This table holds calculated values for 9 point defects in crystals that contain magnesium. It gives their distance to the site's neighbours and maximum atomic spin moment. PBEsol in Quantum ESPRESSO 7.5 was used.

```
crystal	crystal structure	defect	mean distance to neighbours (Å)	max. spin moment of an atom (μB)
MgZn4O5	Cm	6.67% N	1.9317	0.3
Mg2V2O7	P-1	7.14% As	1.9547	0.4
Mg3B2O6	Pnnm	12.5% Hg	2.0467	0.4
MgTiO3	R-3	16.7% N	2.0991	0.6
MgF2	P3_121	5.56% O	1.9590	0.8
MgZnO2	R3m	Ni-doped, cell of 32 atoms	1.9524	1.5
MgO	rock salt	V-doped, cell of 54 atoms	2.1348	2.1
MgCuSi	P-62m	16.7% Mn	2.8653	2.3
MgNi2O4	I4_1/a	25% Mn	1.8994	2.4
```

No clear tendency connects the distance to the site's neighbours with the maximum atomic spin moment in these crystals. Compare MgZn4O5 with 6.67% N (distance to the site's neighbours 1.9317 Å) with MgNi2O4 with 25% Mn (distance to the site's neighbours 1.8994 Å). The distance to the site's neighbours is nearly the same. The maximum atomic spin moment is not: 0.3 μB against 2.4 μB. The largest value of the distance to the site's neighbours is 2.8653 Å, for MgCuSi with 16.7% Mn. The smallest is 1.8994 Å, for MgNi2O4 with 25% Mn.